The table lists the volumes per atom of 15 crystals of three elements, as calculated with PBEsol in VASP. The mean atomic mass column follows directly from the formula, not from the calculations.

```
crystal	volume per atom (Å³)	mean atomic mass (u)
NbWTe4 (Pmn2_1)	25.1	131.19
NbV2Pt (Ama2)	14.6	97.47
YSbSe3 (Cc)	25.3	89.52
ScAlN2 (Pna2_1)	12.0	24.99
YNbO4 (P4/nbm)	11.9	40.97
Gd2Mo2O7 (Fd-3m)	12.4	56.22
SrZrO3 (P4/mbm)	13.8	45.37
K2PtI6 (Fm-3m)	37.6	114.96
KCrO2 (R-3m)	11.9	30.77
Fe3NiAs2 (Pmn2_1)	11.9	62.68
Nb6AlIr (Pm-3)	16.8	97.08
AlInSe3 (Cc)	26.7	75.74
Ti3SiO8 (C2/m)	9.7	24.97
Hg3Te2S (P3m1)	31.5	148.17
ZrTa3C2 (C2/m)	14.2	109.68
```

The mean atomic mass mostly increases along with the volume per atom. AlInSe3 does not follow this tendency. Compared with ZrTa3C2, it has the larger volume per atom (26.7 Å³ against 14.2 Å³), but the lower mean atomic mass (75.74 u against 109.68 u). A volume per atom of 37.6 Å³ is calculated for K2PtI6, the largest value in the table. The smallest, 9.7 Å³, belongs to Ti3SiO8. Crystals that contain oxygen, 5 in number, have a mean volume per atom of 11.9 Å³. For the others the mean is 21.6 Å³.